This record gives calculated distance to the site's neighbours and maximum gap near the Fermi level for 6 point defects in crystals that contain nitrogen. The calculations were run in VASP with r2SCAN+rVV10.

```
crystal   crystal structure                                              defect  mean distance to neighbours (Å)  max. gap near the Fermi level (eV)
BN                    P-6m2                                             12.5% C                            1.496                               2.903
HgCN2                P2_1/c                                              25% Zn                            2.066                               2.119
ReNCl4                   I4                           S-doped, cell of 24 atoms                            2.066                               0.889
YSc2InN4                R3m  12.5% Mg, −2.4% biaxial strain in the (0001) plane                            2.267                               1.016
YN                rock salt                                            12.5% Sr                            2.550                               0.719
YSc2N3                 Pmmm                          Se-doped, cell of 24 atoms                            2.580                               0.317
```

Crystals with a larger distance to the site's neighbours generally had a smaller maximum gap near the Fermi level. Against the tendency, YSc2InN4 with 12.5% Mg shows a larger distance to the site's neighbours than S-doped ReNCl4 (2.267 Å vs. 2.066 Å), while its maximum gap near the Fermi level is larger (1.016 eV vs. 0.889 eV). A mean maximum gap near the Fermi level of 0.684 eV was found for the 3 crystals that contain yttrium, compared with 1.970 eV for the remainder.